The following values of work function and density of states near the Fermi level for 8 films with (010) faces that contain silicon are calculated, not measured. The calculations used r2SCAN+rVV10 as implemented in VASP 6.6.1. The crystal structures were relaxed beforehand with PBE.

```
crystal,crystal structure,film,work function (eV),DOS within 0.2 eV of the Fermi level (states/eV per atom)
VW3Si8(010),Immm,3.9 Å,4.57,1.002
PtW2Si2Ge(010),–,"8 Å, Pt at the surface",4.83,0.663
TiIrSi2(010),Pmc2_1,14.0 Å,4.79,0.571
WSiGe(010),Cmcm,12.1 Å,4.45,0.433
W3Si5Ge(010),Fmm2,13.8 Å,4.39,0.426
ZrTiSi4(010),P2_1/m,7.3 Å,4.48,0.420
NbWSi4(010),Cmmm,8.0 Å,4.44,0.382
PtSi(010),Pnma,5.5 Å,4.95,0.368
```

The density of states near the Fermi level shows no obvious dependence on the work function across the table.